SIESTA 5.4.2 was used with PBEsol+D3(BJ) for all entries. The table holds density, maximum zone-centre phonon frequency without LO shift, volume per atom and minimum optical phonon frequency. It covers 9 crystals of space group P3m1.

```
crystal     density (g/cm³)  max. phonon at Γ, no LO shift (cm⁻¹)  volume per atom (Å³)  min. optical phonon at Γ (cm⁻¹)
MgGeN2                  4.3                                   819                  12.0                              149
Ga2AsP                  4.8                                   365                  21.1                               58
GaInP2                  4.5                                   368                  22.5                               57
Al2GaSb2As              4.6                                   367                  26.5                               41
ZnCdAsI                 5.7                                   263                  27.7                               37
In4Se3S                 5.6                                   275                  27.1                               25
Zn2HgTe2Se              6.6                                   239                  27.7                               24
CdHgSeS                 6.6                                   271                  26.5                               20
ZnHgAsI                 7.0                                   257                  27.9                               10
```

There is an inverse trend here. Where the density is higher, the maximum zone-centre phonon frequency without LO shift is mostly lower. Not every pair fits. CdHgSeS has the higher density, 6.6 g/cm³ compared with 5.7 g/cm³ for ZnCdAsI. Its maximum zone-centre phonon frequency without LO shift, 271 cm⁻¹, is higher than the 263 cm⁻¹ of ZnCdAsI. Averages help here. The 3 crystals that contain zinc reach a mean maximum zone-centre phonon frequency without LO shift of 253 cm⁻¹. The rest give a mean of 411 cm⁻¹. The top value of the maximum zone-centre phonon frequency without LO shift belongs to MgGeN2: 819 cm⁻¹. The bottom value belongs to Zn2HgTe2Se: 239 cm⁻¹. These calculations do not show whether every crystal here can be made. Some exist only on paper.